## Density and formation energy of crystals that contain tellurium

For 20 crystals that contain tellurium, the density and formation energy below were calculated with rev-vdW-DF2 in VASP. No calculation enters the mean atomic mass, which follows from the formula.

| crystal | structure | density (g/cm³) | formation energy (eV/atom) | mean atomic mass (u) |
|---|---|---|---|---|
| BaCdTeO | Cmcm | 6.34 | -1.503 | 98 |
| Nb3WTeSe4S3 | Cm | 6.49 | -0.863 | 84 |
| Mg2Pb2Te2SeS | P4mm | 6.17 | -0.678 | 104 |
| Hf2TaNbTe8 | C2/m | 8.20 | -0.573 | 138 |
| ZrMoTe3Se | Pm | 6.78 | -0.568 | 108 |
| Zr3WTe8 | Imm2 | 7.05 | -0.553 | 123 |
| NbMoTe2Se2 | P3m1 | 7.08 | -0.538 | 100 |
| Ga3In3Te2Se4 | Cm | 5.25 | -0.420 | 94 |
| PdTe2 | CdI2 type | 8.10 | -0.329 | 121 |
| TiWTe4 | P-6m2 | 7.84 | -0.316 | 124 |
| InSbTe2Se | R3m | 6.29 | -0.250 | 114 |
| HgSnTeSe | Pmn2_1 | 7.41 | -0.178 | 131 |
| In2GeSb2Te7 | P3m1 | 6.42 | -0.170 | 120 |
| Ge2Sb4Te5S3 | Pm | 5.73 | -0.164 | 98 |
| WMoTe4 | Pmn2_1 | 8.45 | -0.160 | 132 |
| Ge2SnPbTe5 | P3m1 | 6.76 | -0.154 | 123 |
| Sb4As2TeSe3 | Cm | 6.10 | -0.132 | 100 |
| GeBi2Te2S2 | R-3m | 7.09 | -0.094 | 116 |
| Bi2Te | P4/nmm | 9.57 | 0.079 | 182 |
| ReTe2 | P6_3/mmc | 9.38 | 0.213 | 147 |

Mean atomic mass and density mostly rise together here. In2GeSb2Te7 runs against this: its mean atomic mass is higher than that of NbMoTe2Se2 (120 u against 100 u), but its density is lower (6.42 g/cm³ against 7.08 g/cm³). In2GeSb2Te7 has heavier atoms than NbMoTe2Se2 but is still less dense. The cause is the larger room each atom of In2GeSb2Te7 takes up, 31.01 Å³ compared with 23.52 Å³.